This table summarises the elastic constant C12, elastic constant C11 and density of 8 crystals that contain lead. The values are not measured but were calculated with PBE in VASP. Of the quantities listed, only the mean atomic mass is independent of the calculations, since it is fixed by the formula.

```
crystal           structure  mean atomic mass (u)  C12 (GPa)  C11 (GPa)  density (g/cm³)
AgPb3            Cu3Au type                 182.4      40.62      52.47             10.6
Pb5Te4S              I4/mmm                 157.8      40.53      70.21              7.7
SnPb3Te4             P4/mmm                 156.3      41.89      71.26              7.5
Pb2SbCl                P3m1                 142.9      17.78      37.33              6.3
RbPbBr3    cubic perovskite                 106.5       6.26      43.66              4.1
Y3PbC                 Pm-3m                  97.2      32.73     168.09              6.8
Mg2Pb          antifluorite                  85.3      22.95      54.30              5.1
Li2PbTeO6                R3                  44.5      52.91     181.83              6.5
```

The elastic constant C12 and the elastic constant C11 rise together in most cases, though not in every pair of crystals. One departure concerns AgPb3 and Y3PbC. With an elastic constant C12 of 40.62 GPa, AgPb3 exceeds Y3PbC (32.73 GPa), while its elastic constant C11, at 52.47 GPa, is lower than that of Y3PbC, at 168.09 GPa.